Data set: net spin moment per atom and formation energy of crystals of space group R3m

We calculate the net spin moment per atom and formation energy of 11 crystals of space group R3m with PBE, running VASP, and collect the results in this table. The calculations do not produce the mean atomic mass. We compute it from the formula.

| crystal | net moment per atom (μB) | mean atomic mass (u) | formation energy (eV/atom) |
|---|---|---|---|
| Mg4Ga6Ni5 | 0.0 | 54 | -0.207 |
| Y16Zn3AlNi4 | 0.0 | 78 | -0.298 |
| Cs2RhI3Cl3 | 0.1 | 95 | -1.069 |
| Nb4CrCN4 | 0.2 | 49 | -0.819 |
| Ti3VCo8 | 0.3 | 56 | -0.231 |
| Co3Cu2Pt3 | 0.8 | 111 | 0.004 |
| MgCr4S8 | 0.8 | 38 | -0.718 |
| Zr3TaFe8 | 1.0 | 75 | -0.257 |
| LiFe6Ge3Sn | 1.1 | 62 | -0.086 |
| Fe23B3C3 | 1.6 | 47 | -0.066 |
| GdTlTeSe | 1.7 | 142 | -1.234 |

Across these crystals, the formation energy and the net spin moment per atom do not relate in any obvious pattern. The 3 crystals that contain iron have a mean net spin moment per atom of 1.2 μB. The others average 0.5 μB.